Using GPAW 26.7.0 and the r2SCAN method, we computed the minimum direct gaps for 18 crystals of space group I4_1/a that contain oxygen, and the table gathers them in one place. Unlike the other columns, the mean atomic mass requires no calculation of the crystal. The formula alone fixes it.

\begin{tabular}{lrr}
\hline
crystal & minimum direct gap (eV) & mean atomic mass (u) \\
\hline
CaCu2O4 & 1.0 & 33.0 \\
CaMoO4 & 3.7 & 33.3 \\
YVO4 & 3.1 & 34.0 \\
NaIO4 & 2.5 & 35.6 \\
YAsO4 & 4.9 & 38.0 \\
ZrGeO4 & 4.7 & 38.0 \\
NbO2 & 0.8 & 41.6 \\
GeSnO4 & 2.0 & 42.6 \\
ScTaO4 & 4.6 & 48.3 \\
LuVO4 & 2.9 & 48.3 \\
LaNbO4 & 4.7 & 49.3 \\
ZnAg2O4 & 1.1 & 49.3 \\
HfGeO4 & 5.0 & 52.5 \\
ZrHfO4 & 4.9 & 55.6 \\
CaAu2O4 & 2.0 & 71.1 \\
SrAu2O4 & 1.9 & 77.9 \\
BaAu2O4 & 1.9 & 85.0 \\
Au2PbO4 & 1.1 & 95.0 \\
\hline
\end{tabular}

Among these crystals, no consistent link between the mean atomic mass and the minimum direct gap stands out. CaCu2O4 and CaMoO4 are a near match in mean atomic mass (33.0 u and 33.3 u) but not in minimum direct gap, which is 1.0 eV for CaCu2O4 and 3.7 eV for CaMoO4. The 4 crystals that contain gold have a mean minimum direct gap of 1.7 eV, while the rest average 3.3 eV.